The table lists band gap, bulk modulus and shear modulus for 10 crystals of space group Immm. All values were calculated with PBEsol in Quantum ESPRESSO.

\begin{tabular}{lrrr}
\hline
crystal & band gap (eV) & bulk modulus (GPa) & shear modulus (GPa) \\
\hline
Hf2TiC3 & 0.000 & 253.2 & 184.4 \\
GaIn2N3 & 0.319 & 188.5 & 109.7 \\
Hf3SiO8 & 2.757 & 228.3 & 105.1 \\
VNi2 & 0.000 & 237.4 & 99.0 \\
Mg5Se4S & 1.780 & 67.2 & 46.0 \\
Ca2MgS3 & 2.427 & 65.7 & 42.9 \\
Ca5Se4S & 1.884 & 53.8 & 36.1 \\
Al2Cu & 0.000 & 108.1 & 32.2 \\
LiC & 3.165 & 44.2 & 29.8 \\
Rb6TeSe2 & 1.825 & 14.4 & 6.5 \\
\hline
\end{tabular}

The bulk modulus ranges from 14.4 GPa for Rb6TeSe2 to 253.2 GPa for Hf2TiC3. A higher shear modulus tends to go with a higher bulk modulus. This is a tendency, not a strict rule. An exception: GaIn2N3 has a higher shear modulus than VNi2 (109.7 GPa against 99.0 GPa), yet its bulk modulus of 188.5 GPa is lower than the 237.4 GPa of VNi2.

Measured band gaps are usually larger than those from PBEsol.